The following table contains calculated values of the maximum shift of a host atom and gap between filled and empty levels for 10 point defects in crystals that contain molybdenum. The calculations were carried out in VASP 6.6.1 with PBE+D3(BJ).

\begin{tabular}{lrrrr}
\hline
crystal & crystal structure & defect & max. shift of a host atom (Å) & gap between filled and empty levels (eV) \\
\hline
WMoTeS3 & P3m1 & Te-on-Mo antisite (next to 3 S and 3 Te), cell of 36 atoms & 0.355 & 0.00 \\
WMoP2Cl2 & P3m1 & W vacancy, cell of 23 atoms & 0.204 & 0.19 \\
W3MoSe6S2 & P3m1 & S-on-W antisite (site 2 of 3), cell of 36 atoms & 0.134 & 0.00 \\
WMo3Se2S6 & Pmm2 & S-on-Mo antisite (next to 2 S and 4 Se), cell of 24 atoms & 0.120 & 0.00 \\
Mo2TeSe3 & P3m1 & Cu interstitial, cell of 25 atoms & 0.119 & 0.00 \\
Mo4TeSe7 & P3m1 & Te-on-Se antisite (site 1 of 7), cell of 36 atoms & 0.075 & 0.40 \\
WMoSe3S & P3m1 & S vacancy, cell of 23 atoms & 0.054 & 0.47 \\
MoSe2 & P6\_3/mmc & H interstitial, cell of 25 atoms & 0.053 & 0.00 \\
Mo2Se3S & P3m1 & S-on-Se antisite (site 1 of 3), cell of 24 atoms & 0.023 & 0.71 \\
MoSeS & P-6m2 & S-on-Se antisite, cell of 24 atoms & 0.021 & 0.68 \\
\hline
\end{tabular}

The Te-on-Mo antisite in WMoTeS3 is found to have the largest maximum shift of a host atom in the table (0.355 Å), while the S-on-Se antisite in MoSeS has the smallest (0.021 Å). A larger maximum shift of a host atom tends to go with a smaller gap between filled and empty levels in this table. The W vacancy in WMoP2Cl2 and the Cu interstitial in Mo2TeSe3 run against this tendency. Although the W vacancy in WMoP2Cl2 has the larger maximum shift of a host atom (0.204 Å, compared with 0.119 Å for the Cu interstitial in Mo2TeSe3), its gap between filled and empty levels of 0.19 eV is larger than the 0.00 eV of the Cu interstitial in Mo2TeSe3. A further exception is given by the Te-on-Se antisite in Mo4TeSe7 and the H interstitial in MoSe2. The larger maximum shift of a host atom is found for the Te-on-Se antisite in Mo4TeSe7 (0.075 Å against 0.053 Å), yet its gap between filled and empty levels (0.40 eV) is larger than that of the H interstitial in MoSe2 (0.00 eV). The mean maximum shift of a host atom is 0.173 Å among the 5 crystals that contain tungsten and 0.058 Å among those that do not.